Calculated band gaps of crystals of space group Cm that contain sulfur

The values of band gaps in this table are calculated, not measured. They come from PBE runs in GPAW 26.7.0 for 16 crystals of space group Cm that contain sulfur. The crystal structures had been relaxed with r2SCAN before these calculations. The mean atomic mass needs no calculation. The formula fixes it.

\begin{tabular}{lrr}
\hline
crystal & mean atomic mass (u) & band gap (eV) \\
\hline
Mg6Se5S & 47.73 & 2.617 \\
Mg3ZnSe3S & 50.91 & 2.171 \\
Zn5SeS4 & 53.41 & 1.869 \\
Mg3Zn3Se5S & 58.00 & 1.714 \\
Zn2SeS & 60.45 & 1.647 \\
ZnCd3S4 & 66.36 & 1.250 \\
Zn6Se5S & 68.27 & 1.421 \\
Ge2TeS & 76.23 & 0.334 \\
Cd5SeS4 & 76.93 & 0.900 \\
Cd4TeSe2S & 95.91 & 0.360 \\
Tl3AsSeS2 & 118.74 & 0.996 \\
Hg5SeS4 & 121.02 & 0.000 \\
SnPb2Te2S & 136.73 & 0.386 \\
Sn2Pb4Te4SeS & 140.64 & 0.428 \\
Hg7Te5S2 & 150.45 & 0.000 \\
Hg7Te5SeS & 153.80 & 0.000 \\
\hline
\end{tabular}

In this table, the mean atomic mass tends to be lower where the band gap is larger. Tl3AsSeS2 has a larger band gap than Ge2TeS, at 0.996 eV against 0.334 eV. Yet its mean atomic mass is higher, at 118.74 u against 76.23 u. Zn5SeS4 1.869 eV, Cd5SeS4 0.900 eV, Hg5SeS4 0.000 eV: one element is replaced by the one below it in the same group. The band gap goes down every time.